### A table of density of states near the Fermi level and maximum atomic spin moment for sheets that contain sulfur

For 13 sheets that contain sulfur, the density of states near the Fermi level and maximum atomic spin moment were calculated with PBEsol. The calculations were done in GPAW. The table shows the results. A relaxation with PBE was done first. The calculations here use the resulting structures.

```json
[
  {"crystal": "Fe2SeS2", "DOS within 0.2 eV of the Fermi level (states/eV per atom)": 1.2, "max. spin moment of an atom (μB)": 0.6},
  {"crystal": "Cr2SeS2", "DOS within 0.2 eV of the Fermi level (states/eV per atom)": 0.7, "max. spin moment of an atom (μB)": 2.8},
  {"crystal": "TiVS4", "DOS within 0.2 eV of the Fermi level (states/eV per atom)": 0.6, "max. spin moment of an atom (μB)": 0.6},
  {"crystal": "ZrVS4", "DOS within 0.2 eV of the Fermi level (states/eV per atom)": 0.6, "max. spin moment of an atom (μB)": 1.0},
  {"crystal": "CrBi2Te2S2", "DOS within 0.2 eV of the Fermi level (states/eV per atom)": 0.6, "max. spin moment of an atom (μB)": 3.3},
  {"crystal": "ZrTiVS6", "DOS within 0.2 eV of the Fermi level (states/eV per atom)": 0.5, "max. spin moment of an atom (μB)": 0.9},
  {"crystal": "HfVS4", "DOS within 0.2 eV of the Fermi level (states/eV per atom)": 0.5, "max. spin moment of an atom (μB)": 1.0},
  {"crystal": "Hf2VS6", "DOS within 0.2 eV of the Fermi level (states/eV per atom)": 0.5, "max. spin moment of an atom (μB)": 1.0},
  {"crystal": "Mn2SeS2", "DOS within 0.2 eV of the Fermi level (states/eV per atom)": 0.5, "max. spin moment of an atom (μB)": 3.7},
  {"crystal": "VSnS4", "DOS within 0.2 eV of the Fermi level (states/eV per atom)": 0.4, "max. spin moment of an atom (μB)": 0.7},
  {"crystal": "VSn2S6", "DOS within 0.2 eV of the Fermi level (states/eV per atom)": 0.4, "max. spin moment of an atom (μB)": 1.0},
  {"crystal": "VMo2S6", "DOS within 0.2 eV of the Fermi level (states/eV per atom)": 0.3, "max. spin moment of an atom (μB)": 0.3},
  {"crystal": "MnAlGaS4", "DOS within 0.2 eV of the Fermi level (states/eV per atom)": 0.3, "max. spin moment of an atom (μB)": 3.8}
]
```

I could not find a clear trend between the density of states near the Fermi level and the maximum atomic spin moment in this table. The table spans values of the maximum atomic spin moment from 0.3 μB to 3.8 μB. The top value is found for MnAlGaS4. The bottom value is found for VMo2S6.